# Degree of spin polarisation near the Fermi level and net spin moment per atom across crystals of space group Pm

This table gathers the degree of spin polarisation near the Fermi level and net spin moment per atom of 9 crystals of space group Pm, all computed at the PBEsol level with GPAW.

```
crystal       degree of spin polarisation (%)  net moment per atom (μB)
MnAl5Co2NiPt                                9                      0.10
CrW3CN3                                    14                      0.13
Fe3Pt5                                     27                      1.25
Fe3CoNiPt                                  43                      1.76
Fe3Pd5                                     52                      1.28
Fe3Ni5                                     54                      1.33
Co2Pd3Pt2Si                                57                      0.55
CdCo3O4                                    71                      1.10
HfVN2F2                                   100                      0.17
```

The degree of spin polarisation near the Fermi level ranges from 9 % for MnAl5Co2NiPt to 100 % for HfVN2F2. The net spin moment per atom does not appear to follow the degree of spin polarisation near the Fermi level in any recognisable way here. Replacing one element by its heavier neighbours in the same group lowers the degree of spin polarisation near the Fermi level each time: Fe3Ni5 54 %, Fe3Pd5 52 %, Fe3Pt5 27 %.

Calculations of this kind cannot show whether all of these crystals can actually be made, and some of them exist only on paper.